This table gathers 7 crystals of three elements and gives the elastic constant C33, elastic constant C12, Young's modulus and density of each, as LDA predicts them in SIESTA 5.4.2.

| crystal | structure | C33 (GPa) | C12 (GPa) | Young's modulus (GPa) | density (g/cm³) |
|---|---|---|---|---|---|
| Al2BiAs | P-4m2 | 85.4 | 24.7 | 78.02 | 5.2 |
| HfMoN2 | P-3m1 | 781.8 | 194.1 | 528.03 | 12.0 |
| VGe2Sb | R3m | 134.7 | 51.6 | 78.11 | 6.9 |
| HgSnS2 | R-3m | 105.5 | 68.0 | 38.87 | 7.4 |
| AlIn2As3 | P-3m1 | 101.6 | 55.6 | 73.26 | 6.4 |
| MgCdS2 | I-42d | 85.0 | 60.8 | 51.46 | 3.6 |
| HfTaSi2 | P4/mmm | 388.8 | 185.7 | 167.58 | 10.1 |

Crystals with a higher density mostly have a higher elastic constant C33 as well. Compare HgSnS2 with VGe2Sb. The density is higher for HgSnS2, 7.4 g/cm³ against 6.9 g/cm³, and still the elastic constant C33 of HgSnS2 is lower: 105.5 GPa against 134.7 GPa.